We calculated the minimum optical phonon frequency and maximum zone-centre phonon frequency without LO shift of 14 crystals of space group I422 with PET-OMat-S, running the calculations in UPET 0.3.1. The table gathers the results.

<table>
<tr><th>crystal</th><th>min. optical phonon at Γ (cm⁻¹)</th><th>max. phonon at Γ, no LO shift (cm⁻¹)</th></tr>
<tr><td>Pd4BC</td><td>-191.47</td><td>225.19</td></tr>
<tr><td>Al4CuRu</td><td>101.54</td><td>363.34</td></tr>
<tr><td>MnFeGe4</td><td>126.49</td><td>301.04</td></tr>
<tr><td>Sb2Se8I</td><td>-70.25</td><td>167.92</td></tr>
<tr><td>Al4CuRh</td><td>126.47</td><td>339.16</td></tr>
<tr><td>Co4BC</td><td>-29.36</td><td>528.27</td></tr>
<tr><td>In4CuAu</td><td>32.56</td><td>154.75</td></tr>
<tr><td>LuGa3Te4</td><td>-70.81</td><td>167.28</td></tr>
<tr><td>Ni4BC</td><td>-181.74</td><td>486.75</td></tr>
<tr><td>CuPt4Ir</td><td>-33.37</td><td>314.10</td></tr>
<tr><td>NaAgB2S4</td><td>-49.11</td><td>727.77</td></tr>
<tr><td>NaAuB2Te4</td><td>-52.78</td><td>591.78</td></tr>
<tr><td>V2Se8I</td><td>28.79</td><td>330.93</td></tr>
<tr><td>Nb2Se8I</td><td>31.41</td><td>298.49</td></tr>
</table>

Scanning the minimum optical phonon frequency column, you will find the largest value for MnFeGe4, at 126.49 cm⁻¹, and the smallest for Pd4BC, at -191.47 cm⁻¹. Plotting maximum zone-centre phonon frequency without LO shift against minimum optical phonon frequency for these crystals would give no clear trend. A mean minimum optical phonon frequency of -134.19 cm⁻¹ for the 3 crystals that contain carbon stands against 15.54 cm⁻¹ for all the others. Look first for negative entries among the phonon frequencies. Each one stands for an imaginary frequency, which shows that this form of the structure is not stable.